Crystals of four elements: minimum direct gaps

The minimum direct gaps given here for 9 crystals of four elements are computed values. They come from HSE03 calculations carried out with the unnamed plane-wave code. The atomic positions and cell shapes were taken from a prior r2SCAN relaxation. Unlike the other columns, the mean atomic mass is not computed. It is fixed by the composition.

\begin{tabular}{lrrr}
\hline
crystal & structure & mean atomic mass (u) & minimum direct gap (eV) \\
\hline
BaCaHf2O6 & Fm-3m & 63 & 4.991 \\
Ba2LaNbO6 & C2/m & 60 & 4.422 \\
YSc4BN6 & P3m1 & 30 & 2.371 \\
La3Ti2N3O4 & I-4m2 & 52 & 2.049 \\
ZrTiCo2P2 & P-4m2 & 53 & 1.782 \\
ZrTiCo2As2 & P-4m2 & 68 & 1.591 \\
ZrTiCo2Sb2 & P-4m2 & 83 & 1.298 \\
In5Sb2AsP2 & Cm & 95 & 0.275 \\
Lu3YNi4Sb4 & P-43m & 111 & 0.264 \\
\hline
\end{tabular}

The minimum direct gap of BaCaHf2O6 is the largest in this set, at 4.991 eV. At the other end, Lu3YNi4Sb4 has a minimum direct gap of 0.264 eV. Crystals with a larger minimum direct gap tend to have a lower mean atomic mass. The trend is not strict. An example against the trend is BaCaHf2O6. Its minimum direct gap of 4.991 eV exceeds the 2.049 eV of La3Ti2N3O4. Its mean atomic mass of 63 u is nonetheless higher than that of La3Ti2N3O4, which is 52 u.